The densities of states near the Fermi level of crystals of space group Pmn2_1 that contain silicon

The table below lists the densities of states near the Fermi level of 6 crystals of space group Pmn2_1 that contain silicon, which I calculated with PBE in PySCF. These values rest on structures that had already been relaxed, using PBEsol rather than the present method. Unlike the other values, the mean atomic mass follows from the chemical formula and not from the calculations.

| crystal | mean atomic mass (u) | DOS within 0.2 eV of the Fermi level (states/eV per atom) |
|---|---|---|
| Pd2SiGe | 78.4 | 0.2 |
| TaPtSi2 | 108.0 | 0.5 |
| Pt2SiGe | 122.7 | 0.2 |
| HfPtSi2 | 107.4 | 0.3 |
| ZnSiB2C | 25.4 | 0.1 |
| Si2GeC | 35.2 | 0.1 |

Broadly, I see mean atomic mass and density of states near the Fermi level rising and falling together here, in the sense that a higher mean atomic mass tends to come with a higher density of states near the Fermi level. Compare Pt2SiGe and HfPtSi2. The mean atomic mass is 122.7 u for Pt2SiGe and 107.4 u for HfPtSi2, the density of states near the Fermi level 0.2 states/eV per atom and 0.3 states/eV per atom. Here the crystal with the higher mean atomic mass has the lower density of states near the Fermi level, contrary to the trend. TaPtSi2 and HfPtSi2 have nearly the same mean atomic mass (108.0 u and 107.4 u), but their density of states near the Fermi level differs clearly: 0.5 states/eV per atom against 0.3 states/eV per atom. If I average the density of states near the Fermi level over the 3 crystals that contain platinum, I get 0.3 states/eV per atom. For the rest the mean is 0.1 states/eV per atom.